For 10 point defects in crystals that contain vanadium, we calculated the maximum gap near the Fermi level and maximum atomic spin moment with LDA as implemented in CP2K 2026.2. Structural relaxation was carried out earlier with a separate method, PBEsol.

| crystal | crystal structure | defect | max. gap near the Fermi level (eV) | max. spin moment of an atom (μB) |
|---|---|---|---|---|
| Mg2VGaP4 | I-4 | Ga-on-V antisite, cell of 32 atoms | 0.3 | 0.00 |
| V3Ga3N8 | Pm | Si-doped, cell of 28 atoms | 0.3 | 1.10 |
| V2O5 | Pmmn | V vacancy, cell of 27 atoms | 0.4 | 0.58 |
| K2V2MnO7 | P-42_1m | Ti-doped, cell of 24 atoms | 0.5 | 4.38 |
| V2MnO6 | C2/m | O interstitial, cell of 28 atoms | 0.5 | 4.42 |
| VGaC2 | R3m | V-on-Ga antisite, cell of 28 atoms | 0.7 | 0.00 |
| V3Al3N8 | Pm | N vacancy (site 8 of 8), cell of 27 atoms | 0.8 | 0.50 |
| VTl3Se4 | I-43m | I-doped, cell of 32 atoms | 1.3 | 0.99 |
| VTlO3 | Pbcm | N-doped, cell of 40 atoms | 1.5 | 0.49 |
| MgV2O6 | C2/m | O vacancy (2-fold site), cell of 26 atoms | 1.9 | 1.79 |

Separating the 3 crystals that contain gallium from the rest gives mean maximum gap near the Fermi level values of 0.4 eV and 1.0 eV, respectively. We find no clear link between the maximum gap near the Fermi level and the maximum atomic spin moment in this set.